### Films that contain lead: calculated ionisation energy and electron affinity

This table collects calculated ionisation energy and electron affinity for 7 films that contain lead, obtained with optB86b-vdW in VASP 6.6.1. Structure relaxation had been done separately with PBEsol.

| crystal | crystal structure | film | ionisation energy (eV) | electron affinity (eV) |
|---|---|---|---|---|
| PbS(110) | rock salt | 18.8 Å | 4.32 | 4.27 |
| CdPbTe2(11-20) | R-3m | 6.6 Å | 4.71 | 4.64 |
| Pb5TeSe4(100) | C2/m | 12.6 Å | 4.74 | 4.09 |
| Hg2Pb3Te5(11-20) | – | 11 Å, Hg at the surface | 4.97 | 4.73 |
| CdPbSeS(11-20) | R3m | 4.1 Å | 5.24 | 3.43 |
| PbCl2(100) | Pnma | 15.1 Å | 5.84 | 3.07 |
| CsPbBr3(010) | Pnma | 9.1 Å | 6.01 | 2.83 |

The highest ionisation energy in the table belongs to CsPbBr3(010), at 6.01 eV, and the lowest to PbS(110), at 4.32 eV. In general, the ionisation energy is lower where the electron affinity is larger. Hg2Pb3Te5(11-20) has a larger electron affinity than PbS(110), 4.73 eV against 4.27 eV. Its ionisation energy is nevertheless higher, 4.97 eV against 4.32 eV. Averaged over the 3 crystals that contain tellurium, the ionisation energy is 4.81 eV. The remaining crystals average 5.35 eV.